This brief covers 7 elemental crystals. Their transverse speed of sound and elastic constant C11, as listed in the table, were calculated with PBE in the unnamed code.

<table>
<tr><th>crystal</th><th>structure</th><th>transverse speed of sound (km/s)</th><th>C11 (GPa)</th></tr>
<tr><td>Sr</td><td>fcc</td><td>1.52</td><td>24</td></tr>
<tr><td>Pd</td><td>Fd-3m</td><td>2.17</td><td>197</td></tr>
<tr><td>Cu</td><td>fcc</td><td>2.42</td><td>178</td></tr>
<tr><td>Rh</td><td>Fd-3m</td><td>2.62</td><td>280</td></tr>
<tr><td>Ni</td><td>Fd-3m</td><td>3.02</td><td>255</td></tr>
<tr><td>Co</td><td>Fd-3m</td><td>3.10</td><td>278</td></tr>
<tr><td>Cr</td><td>bcc</td><td>4.13</td><td>497</td></tr>
</table>

The transverse speed of sound ranges from 1.52 km/s for Sr to 4.13 km/s for Cr. A higher transverse speed of sound is, for the most part, accompanied by a higher elastic constant C11. The tendency does not hold for Cu compared with Pd. Although the transverse speed of sound of Cu is higher, 2.42 km/s as opposed to 2.17 km/s, its elastic constant C11 of 178 GPa is lower than the 197 GPa of Pd.